This table holds 12 crystals of space group Pmc2_1. The shear modulus, lattice parameter b and lattice parameter c shown for each were calculated with PBE in VASP.

```
crystal     shear modulus (GPa)   b (Å)   c (Å)
MgZnSe2                   19.76  7.2058  6.7745
Cu2IBr                    13.45  7.1888  6.8547
SrMgC2O6                  24.16  6.6489  6.9022
Pd2SiGe                   47.06  6.2807  5.7654
Ni2SiGe                   70.40  5.7416  5.3062
ZnCdTe2                   16.73  7.8439  7.4238
MgZnO2                    44.34  5.6772  5.2326
Ti2NiPtSi2               101.35  7.2288  6.2769
GaAlSb2                   28.82  7.5787  7.2261
Ga2PN                     66.10  6.1585  5.8111
CdZnS2                    23.20  6.9970  6.5793
CoAuSi2                   67.49  6.0246  5.4409
```

No crystal in the table has a shear modulus above that of Ti2NiPtSi2 (101.35 GPa) or below that of Cu2IBr (13.45 GPa). In most cases, the crystals whose shear modulus is higher are those whose lattice parameter c is smaller. There are exceptions, such as Ti2NiPtSi2 and MgZnO2: Ti2NiPtSi2 has the higher shear modulus (101.35 GPa against 44.34 GPa), yet its lattice parameter c is larger (6.2769 Å against 5.2326 Å). I also find an exception in GaAlSb2 and MgZnSe2. With a higher shear modulus than MgZnSe2 (28.82 GPa versus 19.76 GPa), GaAlSb2 still has a larger lattice parameter c, 7.2261 Å versus 6.7745 Å. Among the 4 crystals that contain silicon, the shear modulus averages 71.58 GPa. The remaining crystals average 29.57 GPa.